### Crystals of space group Fmm2 that contain phosphorus: transverse speed of sound and volume per atom

For a first look at crystals of space group Fmm2 that contain phosphorus, the table shows the transverse speed of sound and volume per atom of 9 of them, as calculated with PET-OMat-S in UPET.

| crystal | transverse speed of sound (km/s) | volume per atom (Å³) |
|---|---|---|
| Al2Ga2AsP3 | 3.63 | 21.52 |
| Al3BAs2P2 | 4.13 | 19.50 |
| Ga2B2SbP3 | 3.59 | 17.52 |
| Al4Sb2AsP | 3.07 | 25.86 |
| In2CdSnAs2P2 | 2.34 | 27.94 |
| Al2Ga5InSb2P6 | 3.02 | 23.60 |
| AlB3As2P2 | 4.84 | 14.99 |
| Al2Ga2As3P | 3.18 | 22.92 |
| Al2B2P3N | 5.45 | 13.64 |

As a general tendency, the transverse speed of sound is lower where the volume per atom is larger. Here is one case that does not fit: the volume per atom is 21.52 Å³ for Al2Ga2AsP3 and 17.52 Å³ for Ga2B2SbP3, while the transverse speed of sound is 3.63 km/s for Al2Ga2AsP3 and 3.59 km/s for Ga2B2SbP3, so Al2Ga2AsP3 has the higher transverse speed of sound of the two. Of all the crystals in the table, In2CdSnAs2P2 has the largest volume per atom, 27.94 Å³, and Al2B2P3N has the smallest, 13.64 Å³.